I ran PBEsol calculations in VASP 6.6.1 for 12 point defects in crystals that contain cadmium, and the table collects their maximum shift of a host atom and maximum gap near the Fermi level.

```
crystal      crystal structure                                                               defect  max. shift of a host atom (Å)  max. gap near the Fermi level (eV)
ZnCdSe2                  P-4m2  Se vacancy, +3% biaxial strain in the (001) plane, cell of 31 atoms                           0.76                                 1.2
CdSnO3                    C2/m                                  Sn-on-Cd antisite, cell of 30 atoms                           0.11                                 0.5
Cd6TeSe2S3                  Cm                     S-on-Se antisite (site 2 of 2), cell of 36 atoms                           0.10                                 0.4
Zn2CdHgS4                 P3m1                           Zn vacancy (site 2 of 2), cell of 31 atoms                           0.25                                 0.9
Cd2SeS                    P3m1                           Se vacancy (site 2 of 2), cell of 31 atoms                           0.55                                 1.0
Zn3CdS4                   P3m1                            S vacancy (site 1 of 4), cell of 31 atoms                           0.65                                 1.4
ZnCd5Te3Se3                 Cm          Se-on-Te antisite (next to 3 Cd and 1 Zn), cell of 36 atoms                           0.16                                 0.4
CdO                  rock salt                                          O vacancy, cell of 31 atoms                           0.02                                 0.3
MgCdS2                   I-42d                                     S interstitial, cell of 33 atoms                           1.07                                 1.5
MgCd3O4                  P-43m                                     H interstitial, cell of 33 atoms                           0.44                                 0.3
MgZnCd4S6                 P3m1                                    Cu interstitial, cell of 37 atoms                           0.13                                 1.0
Zn4CdTe4Se                 R3m                           Te vacancy (site 2 of 4), cell of 29 atoms                           0.71                                 0.8
```

On the whole, maximum shift of a host atom rises with maximum gap near the Fermi level in this table, with some exceptions. One exception is the Sn-on-Cd antisite in CdSnO3: its maximum gap near the Fermi level is larger than that of the H interstitial in MgCd3O4 (0.5 eV against 0.3 eV), yet its maximum shift of a host atom is smaller (0.11 Å against 0.44 Å).

The Cu interstitial in MgZnCd4S6 and the Te vacancy in Zn4CdTe4Se likewise do not fit. Of the two, the Cu interstitial in MgZnCd4S6 has the larger maximum gap near the Fermi level, 1.0 eV as opposed to 0.8 eV, yet I get a maximum shift of a host atom of 0.13 Å for the Cu interstitial in MgZnCd4S6, which is smaller than the 0.71 Å of the Te vacancy in Zn4CdTe4Se. Of the entries, 3 contain oxygen. Their mean maximum gap near the Fermi level is 0.4 eV, while the other crystals come to 1.0 eV.